## Table: volume per atom and density of crystals that contain arsenic

Using UPET at the PET-OMat-S level, we calculated the volume per atom and density of 9 crystals that contain arsenic. The values are listed below. The mean atomic mass is not a result of the calculations. It follows directly from the chemical formula.

| crystal | volume per atom (Å³) | density (g/cm³) | mean atomic mass (u) |
|---|---|---|---|
| Al6AsN5 (Cm) | 12.3 | 3.5 | 25.6 |
| B2AsP (P-4m2) | 12.8 | 4.1 | 31.9 |
| LiRh2As (Heusler) | 13.0 | 9.2 | 71.9 |
| Cu3AsP (Pmm2) | 16.4 | 6.0 | 59.3 |
| GaIn3AsN3 (Amm2) | 17.8 | 6.2 | 66.4 |
| TaAs (zinc blende) | 24.5 | 8.7 | 127.9 |
| Ga5InSb2AsP3 (Pm) | 25.1 | 4.8 | 72.9 |
| Al4Sb2AsP (Pmm2) | 26.0 | 3.7 | 57.2 |
| GaIn2Sb2As (P3m1) | 32.1 | 5.3 | 103.0 |

LiRh2As has the highest density in the table, at 9.2 g/cm³, whereas the lowest density belongs to Al6AsN5, at 3.5 g/cm³. There is a general tendency for the density to rise with the mean atomic mass: a higher mean atomic mass mostly goes with a higher density.

Compare Ga5InSb2AsP3 with Cu3AsP: Ga5InSb2AsP3 has the higher mean atomic mass (72.9 u against 59.3 u) but the lower density (4.8 g/cm³ against 6.0 g/cm³). The volume per atom of Ga5InSb2AsP3 is 25.1 Å³, compared with 16.4 Å³ for Cu3AsP. Density is the mean atomic mass over the volume per atom, so the extra room taken by the atoms of Ga5InSb2AsP3 outweighs their greater mass and makes it the less dense crystal. GaIn2Sb2As and LiRh2As also go against the trend. The mean atomic mass of GaIn2Sb2As is higher than that of LiRh2As (103.0 u and 71.9 u respectively), but the density of GaIn2Sb2As, at 5.3 g/cm³, is lower than the 9.2 g/cm³ found for LiRh2As. The heavier atoms of GaIn2Sb2As would on their own raise its density, but they take up more room than those of LiRh2As, at 32.1 Å³ per atom compared with 13.0 Å³. As density is mean atomic mass over volume per atom, the larger volume decides the outcome. The 4 crystals that contain phosphorus have a mean density of 4.7 g/cm³, compared with 6.6 g/cm³ for the others. The mean atomic mass hardly distinguishes LiRh2As from Ga5InSb2AsP3, with 71.9 u against 72.9 u. The density, by contrast, is 9.2 g/cm³ for LiRh2As and 4.8 g/cm³ for Ga5InSb2AsP3.